I calculated the substitution energy and distance to the site's neighbours for 12 point defects in crystals that contain zinc with PBE, using VASP 6.6.1, and put the results in the table below.

```json
[
  {"crystal": "Mg2Zn3O5", "crystal structure": "R3m", "defect": "N-doped, cell of 30 atoms", "substitution energy (eV)": 4.8, "mean distance to neighbours (Å)": 1.98},
  {"crystal": "MgZn3O4", "crystal structure": "P3m1", "defect": "N-doped, cell of 32 atoms", "substitution energy (eV)": 4.8, "mean distance to neighbours (Å)": 1.99},
  {"crystal": "Mg3ZnO4", "crystal structure": "P4/mmm", "defect": "Ga-doped, cell of 32 atoms", "substitution energy (eV)": 1.1, "mean distance to neighbours (Å)": 2.10},
  {"crystal": "Zn5CdO6", "crystal structure": "Pmm2", "defect": "In-doped, cell of 24 atoms", "substitution energy (eV)": 0.4, "mean distance to neighbours (Å)": 2.12},
  {"crystal": "MgZnO2", "crystal structure": "R-3m", "defect": "In-doped, +1% biaxial strain in the (0001) plane, cell of 28 atoms", "substitution energy (eV)": 1.7, "mean distance to neighbours (Å)": 2.23},
  {"crystal": "Cu2ZnSnS4", "crystal structure": "I-4", "defect": "Al-doped, cell of 32 atoms", "substitution energy (eV)": -1.6, "mean distance to neighbours (Å)": 2.30},
  {"crystal": "ZnCr2S4", "crystal structure": "spinel", "defect": "In-doped, cell of 28 atoms", "substitution energy (eV)": 0.9, "mean distance to neighbours (Å)": 2.49},
  {"crystal": "MgZnSe2", "crystal structure": "R-3m", "defect": "Cu-doped, cell of 28 atoms", "substitution energy (eV)": 1.2, "mean distance to neighbours (Å)": 2.67},
  {"crystal": "ZnCdTe2", "crystal structure": "P3m1", "defect": "Al-doped, cell of 36 atoms", "substitution energy (eV)": 0.8, "mean distance to neighbours (Å)": 2.73},
  {"crystal": "ZnAl2", "crystal structure": "P-3m1", "defect": "Ga-doped, −3% biaxial strain in the (0001) plane, cell of 27 atoms", "substitution energy (eV)": 0.2, "mean distance to neighbours (Å)": 2.82},
  {"crystal": "SrZn2Sb2", "crystal structure": "P-3m1", "defect": "Mg-doped, cell of 30 atoms", "substitution energy (eV)": -0.6, "mean distance to neighbours (Å)": 2.84},
  {"crystal": "LaZn", "crystal structure": "CsCl type", "defect": "Al-doped, cell of 32 atoms", "substitution energy (eV)": -0.1, "mean distance to neighbours (Å)": 3.27}
]
```

Averaged over the 5 crystals that contain magnesium, the substitution energy is 2.7 eV, compared with 0.0 eV for the others. Broadly, the crystals with a higher substitution energy are the ones with a smaller distance to the site's neighbours, though there are exceptions. Cu-doped MgZnSe2 and In-doped Zn5CdO6 go against it. The substitution energy of Cu-doped MgZnSe2 is higher than that of In-doped Zn5CdO6 (1.2 eV and 0.4 eV), but the distance to the site's neighbours of Cu-doped MgZnSe2 is larger: 2.67 Å compared with 2.12 Å. Al-doped ZnCdTe2 also goes against the trend when compared with Al-doped Cu2ZnSnS4. Its substitution energy is higher at 0.8 eV against -1.6 eV, while its distance to the site's neighbours is larger at 2.73 Å against 2.30 Å.